Here are shear modulus, elastic constant C33, mean nearest-neighbour distance and transverse speed of sound of 12 crystals that contain nickel. Every number comes from a PET-OMat-S calculation in UPET.

| crystal | structure | shear modulus (GPa) | C33 (GPa) | mean nearest-neighbour distance (Å) | transverse speed of sound (km/s) |
|---|---|---|---|---|---|
| Al5NiPt | R3m | 33 | 190 | 2.62 | 2.3 |
| MnNi6Pt5 | P4/mmm | 80 | 232 | 2.61 | 2.3 |
| MnFeNi3Pd3 | P-4m2 | 70 | 221 | 2.58 | 2.7 |
| Mn2NiPd | P4/mmm | 48 | 175 | 2.58 | 2.4 |
| Ni3CuAg2 | P3m1 | 46 | 226 | 2.56 | 2.2 |
| CoNiPt2 | P3m1 | 69 | 317 | 2.54 | 2.1 |
| Al3CoNiRu | P3m1 | 88 | 349 | 2.50 | 3.6 |
| Co2NiPt | P3m1 | 91 | 351 | 2.49 | 2.7 |
| TaNiGe | P6_3mc | 85 | 283 | 2.49 | 2.7 |
| Ti2NiRuSi2 | R-3m | 42 | 214 | 2.44 | 2.8 |
| TiNi4As2 | P4_2/mnm | 53 | 251 | 2.39 | 2.6 |
| Mn6Ni2CN | P4/mmm | 45 | 183 | 2.08 | 2.5 |

The elastic constant C33 of Co2NiPt is the highest in the set (351 GPa), and that of Mn2NiPd is the lowest (175 GPa). Crystals with a higher elastic constant C33 tend to have a higher shear modulus as well, though not without exceptions.

Ti2NiRuSi2 goes against this: its elastic constant C33 is higher than that of Mn2NiPd (214 GPa against 175 GPa), yet its shear modulus is lower (42 GPa against 48 GPa). A further exception is CoNiPt2 against MnNi6Pt5. CoNiPt2 has 317 GPa for elastic constant C33 and MnNi6Pt5 has 232 GPa, so CoNiPt2 has the higher elastic constant C33, while the shear modulus of CoNiPt2 (69 GPa) is lower than that of MnNi6Pt5 (80 GPa). The 3 crystals that contain cobalt have a mean elastic constant C33 of 339 GPa, the rest a mean of 219 GPa.